Computed electron affinity and minimum direct gap across films with (11-20) faces

Calculated with vdW-DF in SIESTA, the electron affinity and minimum direct gap of 7 films with (11-20) faces are collected in the table below. All geometries come from an earlier relaxation with PBEsol.

```
crystal,crystal structure,film,electron affinity (eV),minimum direct gap (eV)
AlGaPN(11-20),–,"8 Å, N at the surface",4.75,0.22
MgZn3O4(11-20),P3m1,8.1 Å,3.68,2.05
K4PdPt(11-20),R-3m,5.4 Å,1.14,1.15
AlGaO3(11-20),R3c,7.3 Å,4.84,2.32
MgAlGaO4(11-20),R3m,7.9 Å,3.27,2.58
Na3LiS4(11-20),P-6m2,8.6 Å,2.62,1.44
GaAlN2(11-20),P3m1,4.7 Å,3.79,1.70
```

Sorting by electron affinity does not bring the minimum direct gaps into any recognisable pattern. Splitting the table, the 3 crystals that contain oxygen average 2.32 eV in minimum direct gap, while the remaining ones average 1.13 eV. Similar electron affinity does not guarantee similar minimum direct gap: AlGaPN(11-20) (4.75 eV, 0.22 eV) and AlGaO3(11-20) (4.84 eV, 2.32 eV) are a case in point.